Calculated density, volume per atom and band gap of crystals that contain oxygen

This table collects 12 crystals that contain oxygen together with their density, volume per atom and band gap. The values come from calculations with PBEsol, run in VASP 6.6.1. Unlike the other columns, the mean atomic mass is not calculated from the crystal structure but from the formula alone.

```
crystal       structure  density (g/cm³)  volume per atom (Å³)  band gap (eV)  mean atomic mass (u)
PbO2           P4_2/mnm            9.306                 14.23           0.00                    80
Nb2VMoO6             R3            6.665                 10.68           0.00                    43
NdBi2BrO4        P4/mmm            8.406                 17.44           0.00                    88
AgSbO3            Fd-3m            6.767                 13.63           0.15                    56
NaInI2O6             Pc            3.769                 21.48           0.83                    49
Mg4Se3O           Pm-3m            4.046                 17.96           1.46                    44
KNa2AgO2           I4mm            3.417                 18.22           1.78                    37
Ba2AgClO2          R-3m            4.954                 25.14           2.71                    75
GdAlO3             C2/m            5.984                 12.89           2.98                    46
KNaHf4Bi2O12       Pmm2            8.309                 13.85           3.40                    69
CO2                Fddd            2.995                  8.13           5.37                    15
Li3PO4           Pmn2_1            2.491                  9.65           5.95                    14
```

There is a tendency here: a larger band gap usually goes along with a lower density. Here is one case that does not fit: the band gap is 3.40 eV for KNaHf4Bi2O12 and 0.83 eV for NaInI2O6, while the density is 8.309 g/cm³ for KNaHf4Bi2O12 and 3.769 g/cm³ for NaInI2O6, so KNaHf4Bi2O12 has the higher density of the two.

Expect the PBEsol band gaps to be somewhat smaller than measured band gaps.